Work function and density of states near the Fermi level for a set of films with (100) faces

Calculations with r2SCAN in VASP 6.6.1 gave the work function and density of states near the Fermi level of 8 films with (100) faces, which are listed here. Structural relaxation preceded these calculations and was carried out with PBE.

| crystal | crystal structure | film | work function (eV) | DOS within 0.2 eV of the Fermi level (states/eV per atom) |
|---|---|---|---|---|
| Hf3TiNb2N6(100) | C2/m | 13.4 Å | 2.397 | 0.3 |
| TiCu(100) | Pnma | 7.8 Å | 3.559 | 1.3 |
| LaNiIrAs2(100) | P4/nmm | 4.4 Å | 3.829 | 0.5 |
| HfNb3N4(100) | Imm2 | 7.5 Å | 3.999 | 0.5 |
| CaPd2Ge2(100) | I4/mmm | 4.4 Å | 4.071 | 0.7 |
| CoNiSi4(100) | Pmmn | 3.8 Å | 4.684 | 0.4 |
| IrMo(100) | Pmma | 11.1 Å | 4.809 | 0.8 |
| NiIrSi2(100) | Pmn2_1 | 7.0 Å | 4.942 | 0.5 |

The largest work function in the table belongs to NiIrSi2(100), at 4.942 eV. The smallest work function belongs to Hf3TiNb2N6(100), at 2.397 eV. No consistent relation between the work function and the density of states near the Fermi level is apparent here. Averaged over the 3 crystals that contain iridium, the work function is 4.527 eV, against 3.742 eV for the rest.